PET-MAD-S 1.6 calculations with UPET were performed for 19 crystals that contain aluminium, and the resulting Poisson's ratio, transverse speed of sound and elastic constant C11 are given in the table.

| crystal | structure | Poisson's ratio | transverse speed of sound (km/s) | C11 (GPa) |
|---|---|---|---|---|
| ZrAlN2 | R-3m | 0.2460 | 4.974 | 438.2 |
| LiMgAlF6 | P312 | 0.2346 | 4.267 | 168.1 |
| Nb3Al2WC2 | P3m1 | 0.2244 | 4.001 | 335.8 |
| InAlN2 | P3m1 | 0.2899 | 3.907 | 283.1 |
| TaAl3 | I4/mmm | 0.1874 | 3.855 | 247.5 |
| Al5B2As5P2 | R3m | 0.2395 | 3.822 | 151.4 |
| AlMo6Ge | Pm-3 | 0.2287 | 3.670 | 393.7 |
| Y3AlP4 | Pm-3m | 0.2435 | 3.549 | 191.9 |
| LiZnAlF6 | P312 | 0.2831 | 3.548 | 165.8 |
| TiAlRhRu | P4mm | 0.2634 | 3.526 | 347.6 |
| Al3In2AsP4 | R3m | 0.2749 | 3.189 | 127.3 |
| AlInB2As4 | R3m | 0.2623 | 3.060 | 136.1 |
| Al5Sb2As2P | R3m | 0.2636 | 3.041 | 110.1 |
| MgAl2Se4 | spinel | 0.3047 | 2.737 | 92.0 |
| LiAl2AgS4 | I-4 | 0.3223 | 2.709 | 74.5 |
| Al5Cu | P-3m1 | 0.3696 | 2.681 | 137.8 |
| TiTaAlRh | P4mm | 0.3370 | 2.487 | 279.8 |
| BaAlPb | P-6m2 | 0.2246 | 1.998 | 73.6 |
| CaAlGaSe4 | I-4 | 0.3078 | 1.756 | 69.8 |

- As a general tendency, crystals whose transverse speed of sound is higher also have a higher elastic constant C11.
- This tendency is not followed by LiMgAlF6 and TiAlRhRu. Although the transverse speed of sound of LiMgAlF6 is higher (4.267 km/s against 3.526 km/s), its elastic constant C11 of 168.1 GPa is lower than the 347.6 GPa of TiAlRhRu.
- Y3AlP4 and TiAlRhRu have nearly the same transverse speed of sound (3.549 km/s and 3.526 km/s) but clearly different elastic constants C11 (191.9 GPa and 347.6 GPa).